Elastic constant C11 and bulk modulus of crystals that contain tin

We calculated elastic constant C11 and bulk modulus for 8 crystals that contain tin with PBEsol, using GPAW, and put the results in the table below.

\begin{tabular}{lrrr}
\hline
crystal & structure & C11 (GPa) & bulk modulus (GPa) \\
\hline
ZrNiSn & half-Heusler & 260 & 136 \\
CaAl2SnO6 & R-3 & 311 & 121 \\
YSn3 & Cu3Au type & 81 & 66 \\
Ga2CdSnAs4 & I-42m & 90 & 62 \\
Sn2PbTe2Se & P3m1 & 88 & 49 \\
BaSn2 & P-3m1 & 72 & 36 \\
KSnP & P6\_3mc & 68 & 32 \\
Na2CdSnTe4 & I-42m & 28 & 24 \\
\hline
\end{tabular}

- Of all the crystals listed, CaAl2SnO6 comes out with the highest elastic constant C11, 311 GPa, while Na2CdSnTe4 has the lowest, 28 GPa.
- In most cases, a crystal with a higher elastic constant C11 also has a higher bulk modulus.
- One exception is CaAl2SnO6 against ZrNiSn: CaAl2SnO6 has the higher elastic constant C11 (311 GPa versus 260 GPa), but its bulk modulus is lower, 121 GPa versus 136 GPa.